## Change in volume per atom and density of states near the Fermi level calculated for point defects in crystals that contain copper

We report here the change in volume per atom and density of states near the Fermi level of 16 point defects in crystals that contain copper, as calculated at the PBEsol level in VASP 6.6.1.

| crystal | crystal structure | defect | change in volume (%) | DOS within 0.4 eV of the Fermi level (states/eV per atom) |
|---|---|---|---|---|
| La2CuSi3 | P-6m2 | Ba-doped, cell of 24 atoms | 2.076 | 0.5 |
| AlCu | C2/m | 10% Zn | 1.404 | 0.2 |
| Al4CoCu2Ir | P4mm | 12.5% Ge | 1.158 | 0.4 |
| GaCuS2 | R-3m | Sn-doped, cell of 28 atoms | 2.308 | 0.4 |
| Ti3Al2Cu2 | I4mm | 25% Pt | 1.616 | 0.7 |
| BaCu2AsP | I4mm | Sb-doped, cell of 25 atoms | 1.733 | 0.5 |
| CuAg | R-3m | Zn-doped, cell of 32 atoms | 0.452 | 0.3 |
| Cu3Ag | P4/mmm | 16.7% Au, −2% biaxial strain in the (001) plane | 5.651 | 0.3 |
| MgCu4Sn | F-43m | Pb-doped, cell of 24 atoms | 0.938 | 0.2 |
| NaCu2 | cubic Laves | Zr-doped, cell of 24 atoms | -0.479 | 0.4 |
| NiCu3 | Cu3Au type | 4.17% Mn | 0.482 | 0.5 |
| MgCu2O3 | Pmmn | 16.7% N | -0.559 | 0.4 |
| Cu2As | P4/nmm | 25% P | -2.190 | 0.3 |
| CuSe2 | Pa-3 | 6.25% S | -1.050 | 0.6 |
| Li6AlCu | P-6m2 | 8.33% Ag | -2.858 | 0.4 |
| TiAl3Cu | P3m1 | Rh-doped, cell of 30 atoms | 0.480 | 0.6 |

We find no evident correlation between the density of states near the Fermi level and the change in volume per atom across these crystals.